## Maximum gap near the Fermi level, maximum atomic spin moment and maximum shift of a host atom computed for point defects in crystals that contain chlorine

Listed below are the maximum gap near the Fermi level, maximum atomic spin moment and maximum shift of a host atom of 13 point defects in crystals that contain chlorine. All values were calculated with PBE using the unnamed plane-wave code.

| crystal | crystal structure | defect | max. gap near the Fermi level (eV) | max. spin moment of an atom (μB) | max. shift of a host atom (Å) |
|---|---|---|---|---|---|
| Cs2Rb2BrCl3 | Pmm2 | Cs vacancy (site 2 of 2), +0.8% biaxial strain in the (100) plane, cell of 31 atoms | 4.60 | 0.12 | 0.44 |
| FeH4Cl2O2 | C2/m | Cl vacancy, cell of 35 atoms | 0.57 | 3.20 | 1.13 |
| Cs2SnCl6 | Fm-3m | Cl vacancy, cell of 35 atoms | 1.74 | 0.18 | 0.20 |
| CaClF | P4/nmm | Cl interstitial, cell of 49 atoms | 4.92 | 0.35 | 0.60 |
| KSn2Cl5 | I4/mcm | Cl vacancy (1-fold site), cell of 31 atoms | 1.77 | 0.13 | 0.69 |
| Na4Li2MnCl8 | I4/mmm | Na vacancy, cell of 29 atoms | 1.61 | 3.92 | 0.36 |
| Ba2BiSbCl2O4 | Amm2 | Cl vacancy (21-fold site), cell of 29 atoms | 2.35 | 0.02 | 0.05 |
| CoCl2 | – | Cl vacancy, sheet, cell of 35 atoms | 0.29 | 2.48 | 0.28 |
| Cs2PtCl6 | Fm-3m | Cs vacancy, cell of 35 atoms | 1.98 | 0.09 | 0.07 |
| LiAgCl2 | Pmn2_1 | Cl interstitial, +0.5% biaxial strain in the (001) plane, cell of 33 atoms | 2.21 | 0.21 | 1.52 |
| Cs2CoNiCl6 | P-3m1 | Cl vacancy, cell of 29 atoms | 0.39 | 2.48 | 0.21 |
| Cs2Tl2Cl3F3 | R3m | Cl vacancy, cell of 29 atoms | 1.65 | 0.15 | 1.17 |
| Ba3CaCl4F4 | I4mm | Cl vacancy (13-fold site), cell of 23 atoms | 4.17 | 0.02 | 0.31 |

The Cl interstitial in CaClF has the largest maximum gap near the Fermi level of the table, 4.92 eV, and the Cl vacancy in CoCl2 the smallest, 0.29 eV. Where the maximum gap near the Fermi level is larger, the maximum atomic spin moment is usually smaller. An exception is the Cl interstitial in CaClF: its maximum gap near the Fermi level is larger than that of the Cs vacancy in Cs2PtCl6 (4.92 eV against 1.98 eV), yet its maximum atomic spin moment is larger (0.35 μB against 0.09 μB). The Na vacancy in Na4Li2MnCl8 and the Cl vacancy in CoCl2 also run counter to the tendency, since for the Na vacancy in Na4Li2MnCl8 a larger maximum gap near the Fermi level (1.61 eV vs. 0.29 eV for the Cl vacancy in CoCl2) is accompanied by a larger maximum atomic spin moment (3.92 μB vs. 2.48 μB for the Cl vacancy in CoCl2). A mean maximum gap near the Fermi level of 3.58 eV is found for the 3 crystals that contain fluorine, compared with 1.75 eV for the rest.